### Minimum direct gap, ionisation energy and electron affinity for films with (100) faces

This table holds minimum direct gap, ionisation energy and electron affinity of 8 films with (100) faces. None of it is measured. I calculated everything with r2SCAN in VASP 6.6.1. I relaxed all crystal structures with PBE before these calculations.

| crystal | crystal structure | film | minimum direct gap (eV) | ionisation energy (eV) | electron affinity (eV) |
|---|---|---|---|---|---|
| In2Se3(100) | Imm2 | 10.4 Å | 1.481 | 5.92 | 4.47 |
| SrCdGeTe4(100) | – | 13 Å, Te at the surface | 0.846 | 5.67 | 4.83 |
| Sr3Cd3Ge3Te8Se4(100) | – | 13 Å, Se at the surface | 0.970 | 5.64 | 4.67 |
| Al4Ga2As3P3(100) | – | 8 Å, P at the surface | 1.921 | 5.68 | 4.15 |
| NbVO5(100) | Pmn2_1 | 9.3 Å | 2.041 | 7.07 | 5.12 |
| LaVO4(100) | I4_1/amd | 7.5 Å | 3.681 | 7.31 | 3.83 |
| SnPb4Se5(100) | I4/mmm | 8.8 Å | 1.133 | 4.68 | 3.58 |
| Cd3Hg2Te4Se(100) | I-4m2 | 9.3 Å | 1.179 | 5.41 | 4.23 |

LaVO4(100) has the highest ionisation energy in the table, 7.31 eV. SnPb4Se5(100) has the lowest, 4.68 eV. Crystals with a higher ionisation energy mostly have a larger minimum direct gap too. Compare SrCdGeTe4(100) and SnPb4Se5(100). The ionisation energy of SrCdGeTe4(100) is higher (5.67 eV against 4.68 eV), but its minimum direct gap, 0.846 eV, is smaller than that of SnPb4Se5(100), 1.133 eV.